# Calculated bulk modulus and mean nearest-neighbour distance of crystals that contain aluminium

Here we look at 11 crystals that contain aluminium. Their bulk modulus and mean nearest-neighbour distance were calculated in SevenNet with SevenNet-l3i5, and the table below shows the results. Keep in mind that the mean atomic mass needs no calculation at all: the formula alone determines it.

```
crystal                     bulk modulus (GPa)  mean nearest-neighbour distance (Å)  mean atomic mass (u)
ZnAl4CdO8 (F-43m)                          183                                 1.96                 29.55
VAlAg4O6 (F222)                             93                                 2.01                 50.45
AlAuSb4O12 (P2/m)                          132                                 2.03                 50.17
Al3In5P4N4 (Cm)                             85                                 2.13                 52.19
Al6GaBP8 (F-43m)                            95                                 2.24                 30.64
Al2AsP (Ima2)                               78                                 2.40                 39.96
Al6Sb3AsP2 (Cm)                             58                                 2.49                 55.34
AlCoCuIr (P3m1)                            189                                 2.54                 85.42
Al4NiRh2Ir (Pmm2)                          205                                 2.56                 70.58
Al8CuPtRu6 (Pmmm)                          177                                 2.57                 67.56
LaAlSe3 (cubic perovskite)                  77                                 2.67                 80.56
```

The bulk modulus ranges from 58 GPa for Al6Sb3AsP2 up to 205 GPa for Al4NiRh2Ir. Knowing the bulk modulus of a crystal here tells you little about its mean atomic mass, since the two show no clear connection.

In bulk modulus, Al2AsP and LaAlSe3 hardly differ (78 GPa against 77 GPa). In mean atomic mass, however, they do: 39.96 u for Al2AsP, 80.56 u for LaAlSe3. Averaged over the 4 crystals that contain phosphorus, the bulk modulus comes to 79 GPa, compared with 151 GPa for the rest of the table.